My calculations with LDA in VASP 6.6.1 gave the lattice parameter a and band gap of the 14 crystals of space group Pmm2 that contain phosphorus shown in the table. I did not calculate the mean atomic mass, since it can be worked out from the chemical formula alone.

| crystal | a (Å) | band gap (eV) | mean atomic mass (u) |
|---|---|---|---|
| TaNbP2 | 3.2788 | 0.00 | 83.95 |
| Ga6Sb2As3P | 4.0554 | 0.22 | 76.47 |
| TaGaCd2P4 | 3.9076 | 0.00 | 74.92 |
| Al2Ga4Sb3P3 | 4.0637 | 0.21 | 65.92 |
| AlInAsP | 4.0403 | 1.05 | 61.92 |
| Al2In2AsP3 | 4.0247 | 1.26 | 56.43 |
| AlGaIn2P4 | 3.9712 | 1.32 | 56.28 |
| AlGaAsP | 3.9060 | 1.09 | 50.65 |
| Al2In2PN3 | 3.3916 | 0.00 | 44.57 |
| Al3InP4 | 3.9141 | 1.36 | 39.96 |
| Al2Ga2PN3 | 3.3071 | 0.00 | 33.30 |
| InB3PN3 | 2.8299 | 0.15 | 27.53 |
| Al2B2PN3 | 2.7808 | 0.00 | 18.57 |
| AlB3PN3 | 2.7777 | 1.36 | 16.55 |

The lattice parameter a ranges from 2.7777 Å for AlB3PN3 to 4.0637 Å for Al2Ga4Sb3P3. As far as I can see, the lattice parameter a tends to be larger where the mean atomic mass is higher, with some exceptions. For TaNbP2 and AlGaIn2P4, the relation is reversed. The mean atomic mass of TaNbP2 is higher (83.95 u against 56.28 u), but its lattice parameter a is smaller (3.2788 Å against 3.9712 Å). For the 3 crystals that contain boron, I got a mean lattice parameter a of 2.7961 Å, compared with 3.8055 Å for all other crystals in the table.